**Formation energy, density and volume per atom across crystals of four elements**

The table lists formation energy, density and volume per atom for 10 crystals of four elements. All values were calculated with PBEsol in GPAW.

```
crystal	formation energy (eV/atom)	density (g/cm³)	volume per atom (Å³)
Ba2TaBiO6 (R-3)	-2.589	8.1	15.63
HfTiPb2O6 (P4mm)	-2.459	9.1	13.40
BaHf2PbO6 (P4/mmm)	-2.964	9.3	14.26
GaIn3Sb3As (Cm)	-0.116	5.7	31.16
KLiAg6Se4 (Cm)	-0.326	6.2	22.45
Cd3HgTe3S (P3m1)	-0.354	6.3	31.59
MnAl4NiIr2 (Cmmm)	-0.669	9.9	12.75
Al4CoNi2Ir (Pmmm)	-0.698	8.1	12.14
SrTiSi2Sn2 (Amm2)	-0.041	5.3	22.23
TiNiSi2Ge2 (C2)	-0.194	6.0	14.16
```

Sorting by formation energy roughly reverses the order by density. The crystals with a higher formation energy mostly show a lower density. MnAl4NiIr2 and Ba2TaBiO6 form an exception. MnAl4NiIr2 has a higher formation energy (−0.669 eV/atom against −2.589 eV/atom). Its density is higher all the same (9.9 g/cm³ against 8.1 g/cm³). Split the table by whether the crystals contain oxygen. The 3 that do average −2.671 eV/atom in formation energy. The rest average −0.343 eV/atom.